### Results for films with (101) faces that contain copper, mean nearest-neighbour distance, work function and density of states near the Fermi level

The table lists mean nearest-neighbour distance, work function and density of states near the Fermi level for 6 films with (101) faces that contain copper, all calculated with PBE in CP2K.

```
crystal       crystal structure                    film  mean nearest-neighbour distance (Å)  work function (eV)  DOS within 0.2 eV of the Fermi level (states/eV per atom)
Ni2CuRu(101)                  –  8 Å, Ru at the surface                                2.441               5.403                                                      1.533
AlNi2Cu(101)                  –  8 Å, Al at the surface                                2.441               4.868                                                      0.711
CuO(101)                      –   8 Å, O at the surface                                1.888               5.627                                                      0.677
Cu3SeO2(101)                  –  8 Å, Se at the surface                                2.003               4.872                                                      0.565
Al4CuRh(101)                  –  8 Å, Rh at the surface                                2.461               4.649                                                      0.423
Al4CuPt(101)             P4/mmm                  10.1 Å                                2.497               3.998                                                      0.402
```

Looking down the density of states near the Fermi level column, the values run from 0.402 states/eV per atom for Al4CuPt(101) to 1.533 states/eV per atom for Ni2CuRu(101). Set side by side, work function and density of states near the Fermi level mostly move in the same direction, a larger work function going with a higher density of states near the Fermi level. Not every pair follows the tendency. The work function of CuO(101) is larger than that of Ni2CuRu(101) (5.627 eV versus 5.403 eV), while its density of states near the Fermi level of 0.677 states/eV per atom is lower than the 1.533 states/eV per atom of Ni2CuRu(101). Mean density of states near the Fermi level: 0.512 states/eV per atom for the 3 crystals that contain aluminium, 0.925 states/eV per atom for all others.